# Crystals of space group R-3m, calculated volume per atom, elastic constant C33, formation energy and elastic constant C11

The table lists 13 crystals of space group R-3m with their volume per atom, elastic constant C33, formation energy and elastic constant C11, calculated with PET-OMAD-S in UPET.

| crystal | volume per atom (Å³) | C33 (GPa) | formation energy (eV/atom) | C11 (GPa) |
|---|---|---|---|---|
| ZrTi4N5 | 9.772 | 416 | −1.938 | 453 |
| Ta3Al4C6 | 11.120 | 398 | −0.327 | 409 |
| ScNbC2 | 11.488 | 390 | −0.682 | 423 |
| Cu3AgRu4 | 13.169 | 357 | 0.393 | 363 |
| YSc2InN4 | 12.262 | 348 | −1.438 | 345 |
| Zn4GaCdOs2 | 14.287 | 270 | 0.320 | 233 |
| Ge3SnSe2S6 | 20.526 | 101 | −0.286 | 98 |
| GaAuTe2 | 23.590 | 97 | −0.119 | 112 |
| CdPb3S4 | 24.082 | 85 | −0.542 | 85 |
| Ca4Ag2PbBi | 26.556 | 71 | −0.561 | 71 |
| Ba2NCl | 27.000 | 66 | −1.394 | 66 |
| In4Se3 | 25.278 | 66 | −0.384 | 71 |
| Sr2CdHg4Sn | 25.402 | 65 | −0.460 | 55 |

The elastic constant C11 of ZrTi4N5, 453 GPa, is the highest elastic constant C11 in the table. At the other end stands Sr2CdHg4Sn with 55 GPa. Crystals with a higher elastic constant C33 mostly have a higher elastic constant C11 as well. An exception is Ta3Al4C6: its elastic constant C33 is higher than that of ScNbC2 (398 GPa against 390 GPa), yet its elastic constant C11 is lower (409 GPa against 423 GPa).

Calculations of this kind do not show whether all of these crystals can be made. Some of them exist only on paper.